Table of outward shift of the neighbours, defect formation energy and maximum shift of a host atom for lanthanum vacancies in crystals that contain lanthanum

Here are 10 lanthanum vacancies in crystals that contain lanthanum with their outward shift of the neighbours, defect formation energy and maximum shift of a host atom. The values come from MACE-MPA-0 calculations run in MACE 0.3.16.

| crystal | crystal structure | defect | mean outward shift of neighbours (Å) | defect formation energy (eV) | max. shift of a host atom (Å) |
|---|---|---|---|---|---|
| La2SO2 | P-3m1 | La vacancy, cell of 29 atoms | 0.430 | 8.958 | 0.44 |
| LaTlSe2 | R-3m | La vacancy, cell of 27 atoms | 0.356 | 6.913 | 0.36 |
| LiLa4AuO8 | Cmmm | La vacancy (site 2 of 2), cell of 27 atoms | 0.236 | 11.922 | 0.35 |
| LaSbTe | P4/nmm | La vacancy, cell of 23 atoms | 0.012 | 5.390 | 0.13 |
| LaMnSi | P4/nmm | La vacancy, cell of 23 atoms | 0.007 | 2.384 | 0.33 |
| La | fcc | La vacancy, cell of 35 atoms | 0.004 | 1.379 | 0.02 |
| La2AuPt3Si4 | Amm2 | La vacancy (next to 2 Au, 8 Pt and 8 Si), cell of 29 atoms | -0.015 | 4.725 | 0.08 |
| LaAlGe | P-6m2 | La vacancy, cell of 23 atoms | -0.019 | 3.300 | 0.13 |
| LaNi2P2 | I4/mmm | La vacancy, cell of 24 atoms | -0.030 | 3.989 | 0.06 |
| LaSn3 | Cu3Au type | La vacancy, cell of 31 atoms | -0.149 | 2.765 | 0.15 |

Of all the crystals here, the La vacancy in LaSn3 has the smallest outward shift of the neighbours, -0.149 Å, and the La vacancy in La2SO2 the largest, 0.430 Å. As a rule, though with exceptions, the outward shift of the neighbours is larger where the maximum shift of a host atom is larger. This does not hold for the La vacancy in LaSn3 and the La vacancy in La, though: the maximum shift of a host atom of the La vacancy in LaSn3 is larger (0.15 Å compared with 0.02 Å), yet its outward shift of the neighbours is smaller than that of the La vacancy in La (-0.149 Å compared with 0.004 Å). All defects here are neutral. Their energies are for atoms exchanged with the pure elements.